For 11 crystals of space group F-43m, the transverse speed of sound, elastic constant C12 and elastic constant C44 given here were calculated with PET-OMat-S, using UPET 0.3.1.

```json
[
  {"crystal": "Li2ZnGe", "transverse speed of sound (km/s)": 2.8, "C12 (GPa)": 39, "C44 (GPa)": 53.1},
  {"crystal": "LuYMgAl", "transverse speed of sound (km/s)": 2.5, "C12 (GPa)": 44, "C44 (GPa)": 59.9},
  {"crystal": "ReTeS", "transverse speed of sound (km/s)": 2.2, "C12 (GPa)": 50, "C44 (GPa)": 50.5},
  {"crystal": "Li2AlPt", "transverse speed of sound (km/s)": 2.3, "C12 (GPa)": 71, "C44 (GPa)": 57.5},
  {"crystal": "LuZnInNi", "transverse speed of sound (km/s)": 1.9, "C12 (GPa)": 79, "C44 (GPa)": 52.1},
  {"crystal": "NbNiCu2", "transverse speed of sound (km/s)": 1.7, "C12 (GPa)": 94, "C44 (GPa)": 76.2},
  {"crystal": "KNbCdWO6", "transverse speed of sound (km/s)": 3.2, "C12 (GPa)": 104, "C44 (GPa)": 51.9},
  {"crystal": "ZrPd5", "transverse speed of sound (km/s)": 2.4, "C12 (GPa)": 124, "C44 (GPa)": 65.0},
  {"crystal": "AlGaRu4O8", "transverse speed of sound (km/s)": 2.2, "C12 (GPa)": 137, "C44 (GPa)": 15.5},
  {"crystal": "MgCo4NiO8", "transverse speed of sound (km/s)": 3.3, "C12 (GPa)": 168, "C44 (GPa)": 79.2},
  {"crystal": "ZnRhIrGe", "transverse speed of sound (km/s)": 1.9, "C12 (GPa)": 171, "C44 (GPa)": 59.0}
]
```

In this table, the transverse speed of sound and the elastic constant C44 show no clear relation to each other. At 3.3 km/s, the transverse speed of sound of MgCo4NiO8 is the highest listed here. The lowest value, 1.7 km/s, is that of NbNiCu2.